The table below gives the effective electron mass and shear modulus of 15 crystals of space group I4/mmm, calculated with PBE in the unnamed plane-wave code.

\begin{tabular}{lrr}
\hline
crystal & electron mass (mₑ) & shear modulus (GPa) \\
\hline
Cs2RbI3 & 0.360 & 4 \\
Cs2RbBr3 & 0.393 & 5 \\
LiAgS & 0.365 & 6 \\
Cs2RbCl3 & 0.434 & 6 \\
Cs2Pb2IBr5 & 0.207 & 8 \\
K3Na2Br5 & 0.379 & 8 \\
Cs2RbF3 & 0.450 & 10 \\
Na4MgTe2Cl2 & 0.344 & 13 \\
LiAuO & 0.548 & 23 \\
Na4LiF5 & 0.629 & 31 \\
Ba4Zr2SnPbO12 & 0.259 & 82 \\
Ba4ZrHf2PbO12 & 0.556 & 85 \\
Ba4ZrTiSn2O12 & 0.299 & 92 \\
Sc3Ga2N5 & 0.267 & 133 \\
Sc3Al2N5 & 0.220 & 158 \\
\hline
\end{tabular}

In this table the shear modulus and the effective electron mass vary without any obvious connection to one another. Of the crystals listed, Sc3Al2N5 has the highest shear modulus, at 158 GPa, and Cs2RbI3 the lowest shear modulus, at 4 GPa.